## Table of longitudinal speed of sound, elastic constant C11 and maximum zone-centre phonon frequency without LO shift for crystals that contain oxygen

Calculations with SevenNet-l3i5 in SevenNet gave the longitudinal speed of sound, elastic constant C11 and maximum zone-centre phonon frequency without LO shift shown here. The table contains 9 crystals that contain oxygen.

| crystal | structure | longitudinal speed of sound (km/s) | C11 (GPa) | max. phonon at Γ, no LO shift (cm⁻¹) |
|---|---|---|---|---|
| In2GeSnO6 | R3 | 5.310 | 214 | 578.4 |
| Ba2HfPbO6 | Fm-3m | 5.393 | 234 | 722.8 |
| Sr3ZrRuO7 | I4mm | 6.405 | 260 | 656.8 |
| Sr3MgNb2O9 | P-3m1 | 6.551 | 226 | 810.9 |
| La3TiAl2O9 | P4/mmm | 7.048 | 312 | 687.4 |
| Al2CdGeO6 | R3 | 7.412 | 346 | 704.3 |
| KLaTi2O6 | Fm-3m | 7.710 | 306 | 808.4 |
| Sc3AlO6 | R3 | 8.651 | 319 | 645.0 |
| Sc3AlO6 | R32 | 8.703 | 316 | 679.8 |

- The longitudinal speed of sound mostly rises with the elastic constant C11. Crystals with a higher elastic constant C11 usually show a higher longitudinal speed of sound.
- Against the trend, the longitudinal speed of sound of Al2CdGeO6 is lower than that of Sc3AlO6 (R32), at 7.412 km/s against 8.703 km/s. This holds although the elastic constant C11 of Al2CdGeO6 is higher, at 346 GPa against 316 GPa.
- For the 4 crystals that contain aluminium, the longitudinal speed of sound averages 7.954 km/s. For all others it averages 6.274 km/s.
- The elastic constant C11 is almost equal for La3TiAl2O9 (312 GPa) and Sc3AlO6 (R32) (316 GPa). The longitudinal speed of sound is 7.048 km/s for La3TiAl2O9 and 8.703 km/s for Sc3AlO6 (R32).